## Calculated minimum direct gap, volume per atom and density of crystals of space group R-3c

We calculate the minimum direct gap, volume per atom and density of 6 crystals of space group R-3c. We use rev-vdW-DF2 and run the calculations in Quantum ESPRESSO 7.5. The table below shows the results.

```
crystal,minimum direct gap (eV),volume per atom (Å³),density (g/cm³)
AlB2N3,2.886,10.4,2.423
IrTe6I3,0.778,34.8,6.394
IrTe6Cl3,1.285,29.5,5.983
B2O3,5.059,10.1,2.298
ScB2N3,1.174,10.0,3.001
InB2N3,2.190,11.1,4.448
```

The minimum direct gap ranges from 0.778 eV for IrTe6I3 to 5.059 eV for B2O3. As a rule, a larger minimum direct gap comes with a lower density. The rule is a tendency, not a law. An exception is IrTe6Cl3 against ScB2N3: IrTe6Cl3 has the larger minimum direct gap of the two (1.285 eV against 1.174 eV), yet its density of 5.983 g/cm³ is higher than that of ScB2N3 (3.001 g/cm³).